# The transverse speed of sound, band gap and elastic constant C12 of crystals of space group P3m1 from calculation

Below are the transverse speed of sound, band gap and elastic constant C12 of 10 crystals of space group P3m1. They were calculated, not measured. The method was PBE, and the program was the unnamed code.

```
crystal,transverse speed of sound (km/s),band gap (eV),C12 (GPa)
B2PN,7.681,0.5,95.17
Al3As2P,3.625,1.4,44.27
AlIn2P3,2.991,1.0,42.64
ScAlP2,2.735,1.7,50.36
Ga2InAs2P,2.677,0.0,34.97
Be2CdHgS4,2.398,1.1,42.36
Zn6TeSe5,2.226,0.4,39.11
GaIn2SbAs2,2.167,0.0,30.28
GaIn2Sb2N,1.851,0.0,34.91
CdHg2Te2Se,1.388,0.0,28.60
```

The highest transverse speed of sound in the table belongs to B2PN, with 7.681 km/s. The lowest belongs to CdHg2Te2Se, with 1.388 km/s. Crystals with a higher elastic constant C12 mostly have a higher transverse speed of sound as well. Compare ScAlP2 with Al3As2P. ScAlP2 has the higher elastic constant C12 of the two, 50.36 GPa against 44.27 GPa. Its transverse speed of sound is still lower, 2.735 km/s against 3.625 km/s. This pair is an exception. Taken together, the 5 crystals that contain phosphorus average 3.942 km/s in transverse speed of sound. The remaining crystals average 2.006 km/s.

The band gaps here come from PBE. They are usually smaller than measured band gaps.